The maximum shift of a host atom, defect formation energy and outward shift of the neighbours of point defects in crystals that contain platinum

The following table gives calculated values for 7 point defects in crystals that contain platinum: the maximum shift of a host atom, defect formation energy and outward shift of the neighbours, obtained with PBEsol in the unnamed code.

| crystal | crystal structure | defect | max. shift of a host atom (Å) | defect formation energy (eV) | mean outward shift of neighbours (Å) |
|---|---|---|---|---|---|
| ZrPtSn2Se4S4 | – | Sn-on-Se antisite (next to 2 Sn and 1 Zr), sheet, cell of 36 atoms | 0.793 | 1.68 | 0.2 |
| PtSe2 | – | Se vacancy, sheet, cell of 35 atoms | 0.077 | 1.52 | 0.0 |
| Al4NiPt3 | R3 | Ni vacancy, −0.5% biaxial strain in the (0001) plane, cell of 31 atoms | 0.052 | 1.22 | 0.0 |
| AuPt | P4/mmm | Pt vacancy, cell of 31 atoms | 0.068 | 0.72 | 0.0 |
| SrGa2NiPt | P4/nmm | Ni vacancy, cell of 29 atoms | 0.129 | 0.53 | -0.1 |
| PdPtGe | Pm | Pt-on-Pd antisite (site 3 of 3), cell of 27 atoms | 0.044 | 0.23 | 0.0 |
| Fe6PdPt | P4/mmm | Pd-on-Fe antisite (site 2 of 2), cell of 32 atoms | 0.044 | -0.24 | 0.0 |

There is a general trend in the table. When the maximum shift of a host atom is larger, the defect formation energy is in most cases higher as well. The trend does not hold for the Ni vacancy in SrGa2NiPt and the Ni vacancy in Al4NiPt3. Although the Ni vacancy in SrGa2NiPt has the larger maximum shift of a host atom, 0.129 Å compared with 0.052 Å, its defect formation energy of 0.53 eV is lower than that of the Ni vacancy in Al4NiPt3, 1.22 eV. The defects are neutral, and their energies are for atoms exchanged with the pure elements.